# Lattice parameter a, elastic constant C44 and Young's modulus of crystals of space group Pm-3m that contain tellurium

What follows are calculated lattice parameter a, elastic constant C44 and Young's modulus for 6 crystals of space group Pm-3m that contain tellurium. I did the calculations in the unnamed plane-wave code at the PBE level.

| crystal | a (Å) | C44 (GPa) | Young's modulus (GPa) |
|---|---|---|---|
| Li3TlTe3 | 6.025 | 6.03 | 26.04 |
| Na3TlTe3 | 6.312 | 1.95 | 15.21 |
| CdSn3Te4 | 6.334 | 14.09 | 59.24 |
| SrSn3Te4 | 6.499 | 12.98 | 56.34 |
| ZnSn3Te4 | 6.268 | 14.63 | 62.15 |
| MnSn3Te4 | 6.281 | 15.70 | 65.55 |

MnSn3Te4 comes out on top in Young's modulus at 65.55 GPa, while Na3TlTe3 sits at the bottom with 15.21 GPa. The ranking by Young's modulus and the ranking by elastic constant C44 are identical for every crystal in the table.